## Calculated maximum shift of a host atom, defect formation energy and density of states near the Fermi level for point defects in crystals that contain silicon

This entry collects the maximum shift of a host atom, defect formation energy and density of states near the Fermi level of 12 point defects in crystals that contain silicon. All values come from r2SCAN calculations run in the unnamed code.

```
crystal,crystal structure,defect,max. shift of a host atom (Å),defect formation energy (eV),DOS within 0.4 eV of the Fermi level (states/eV per atom)
La2CuIr4Si3,P-4m2,"O interstitial, cell of 31 atoms",0.6,-2.28,0.43
Si4C,C2/m,"C-on-Si antisite (site 2 of 4), cell of 30 atoms",0.4,-1.18,0.06
Si4GeC2,R3m,"Si vacancy (site 4 of 8), cell of 41 atoms",0.5,-0.14,0.15
SiGe2Pb,Pmn2_1,"Pb-on-Si antisite, cell of 32 atoms",0.3,0.51,0.09
CoAuSi2,Pmn2_1,"Si-on-Au antisite, cell of 32 atoms",0.4,0.69,0.37
LaFeSi,P4/nmm,"Fe vacancy, cell of 23 atoms",0.1,0.97,0.82
ZrTi3Si8,Amm2,"Ti-on-Si antisite (next to 4 Si, 2 Ti and 2 Zr), cell of 36 atoms",0.1,1.27,0.35
Zr2Nb3SiCN3,Cm,"Nb vacancy (6-fold site), cell of 29 atoms",1.2,1.73,0.36
Pt2SiGe,P2_1/m,"N interstitial, cell of 33 atoms",0.5,1.90,0.24
Si4GeC3,Amm2,"Si vacancy (next to 4 C), cell of 47 atoms",0.4,3.23,0.17
ZrTiSi4,Amm2,"Zr vacancy, cell of 29 atoms",0.2,3.90,0.26
MoSiC2,P3m1,"Si vacancy (site 1 of 2), cell of 31 atoms",0.2,5.52,0.40
```

At 0.82 states/eV per atom, the density of states near the Fermi level of the Fe vacancy in LaFeSi is the highest listed, whereas that of the C-on-Si antisite in Si4C, at 0.06 states/eV per atom, is the lowest. No consistent pattern links the defect formation energy to the density of states near the Fermi level among these crystals.

The defect energies are for neutral defects, where atoms are exchanged with the pure elements.